**Crystals that contain lead: net spin moment per atom and formation energy**

Below are net spin moment per atom and formation energy for 6 crystals that contain lead. The values come from rVV10 calculations run in VASP 6.6.1. The formula alone gives the mean atomic mass. It is not an output of the calculations.

| crystal | net moment per atom (μB) | formation energy (eV/atom) | mean atomic mass (u) |
|---|---|---|---|
| Mn2Pb2Te5 (P-3m1) | 0.906 | -0.1581 | 129.1 |
| Cr2Pb2Te5 (P-3m1) | 0.694 | -0.1443 | 128.5 |
| V2Pb2Te5 (P-3m1) | 0.463 | -0.1719 | 128.3 |
| MnCoNiPb (F-43m) | 1.304 | 0.2668 | 94.9 |
| MnPbCl6 (Pmma) | 0.485 | -0.9324 | 59.4 |
| TiPbCl6 (Pmma) | 0.044 | -1.3070 | 58.5 |

The net spin moment per atom ranges from 0.044 μB for TiPbCl6 to 1.304 μB for MnCoNiPb. Sorting by net spin moment per atom brings out a trend. A larger net spin moment per atom generally means a higher formation energy. The tendency does not always hold. For Mn2Pb2Te5, the net spin moment per atom is larger than for Cr2Pb2Te5 (0.906 μB against 0.694 μB), and still its formation energy is lower (-0.1581 eV/atom against -0.1443 eV/atom).